### Computed maximum gap near the Fermi level, change in volume per atom and distance to the site's neighbours of point defects in crystals that contain barium

Using VASP 6.6.1 at the PBEsol level, we obtain the maximum gap near the Fermi level, change in volume per atom and distance to the site's neighbours of 21 point defects in crystals that contain barium, listed in the table.

```
crystal	crystal structure	defect	max. gap near the Fermi level (eV)	change in volume (%)	mean distance to neighbours (Å)
BaCuSi2P3	P2_1/m	Pb-doped, cell of 28 atoms	0.2	3.7	2.6275
BaTiSe3	P3m1	11.1% As	0.3	-0.3	3.0110
Ba2ZrSnO6	P4/mmm	P-doped, cell of 40 atoms	0.6	3.7	2.3812
BaNiO3	P6_3mc	Co-doped, cell of 30 atoms	0.7	-0.4	1.8693
BaSrZrTiO6	F-43m	16.7% N	1.2	2.0	2.0851
BaS	rock salt	P-doped, cell of 32 atoms	1.3	0.4	3.2182
Ba2TaAlO6	P4/mmm	Ge-doped, cell of 40 atoms	1.3	-0.1	1.9635
Ba3ZrSn2O9	P4/mmm	K-doped, cell of 30 atoms	1.5	-0.2	2.9755
Ba2SrTi3O9	P4mm	Nb-doped, cell of 30 atoms	1.7	0.9	1.9868
BaSnO3	P4/mmm	16.7% In, −3% biaxial strain in the (001) plane	1.8	1.1	2.1005
BaTiO3	Amm2	5.56% Cl	1.8	4.0	2.3399
BaZrB2O6	R-3	V-doped, cell of 40 atoms	1.8	-2.7	1.9333
BaSrO2	C2/m	11.1% La, −3.6% biaxial strain in the (11-20) plane	2.1	-0.4	2.4584
Ba2MgB2O6	R-3m	12.5% Si	2.1	1.4	1.6238
Ba2ZrTiO6	Fm-3m	Nb-doped, cell of 40 atoms	2.4	1.1	1.9940
BaTa2O6	Pbam	4.17% Cl	2.6	4.2	2.4983
BaZrO3	cubic perovskite	Hf-doped, cell of 40 atoms	3.1	-0.3	2.0810
Ba3Zr2O7	I4/mmm	7.14% Cl	3.2	3.6	2.5200
Ba2ZrHfO6	P4/mmm	In-doped, cell of 40 atoms	3.3	0.9	2.1488
Ba2Zr7O16	R-3	Ta-doped, cell of 25 atoms	3.6	-1.3	2.0163
Ba4Ta2O9	P6_3/m	La-doped, cell of 30 atoms	3.8	-4.1	2.3665
```

For these crystals, knowing the change in volume per atom tells us little about the maximum gap near the Fermi level. La-doped Ba4Ta2O9 gives the largest maximum gap near the Fermi level, 3.8 eV. At the other end, Pb-doped BaCuSi2P3 gives 0.2 eV.